Below are volume per atom and longitudinal speed of sound of 6 crystals that contain silicon. All values were calculated with WC using GPAW 26.7.0.

```
crystal,volume per atom (Å³),longitudinal speed of sound (km/s)
Mg2Si (antifluorite),21.15,7.65
TiSiO4 (F-43m),20.75,8.97
ZrSiO4 (F-43m),23.36,7.81
SiSn (zinc blende),26.93,5.00
Si2GeSn (P-4m2),24.10,5.54
SiGe (zinc blende),21.44,6.33
```

- Of all entries, TiSiO4 reaches the highest longitudinal speed of sound (8.97 km/s), while SiSn has the lowest (5.00 km/s).
- A larger volume per atom tends to go with a lower longitudinal speed of sound in this set.
- Compare ZrSiO4 with Mg2Si: volume per atom 23.36 Å³ and 21.15 Å³, longitudinal speed of sound 7.81 km/s and 7.65 km/s. Here the larger volume per atom comes with the higher longitudinal speed of sound.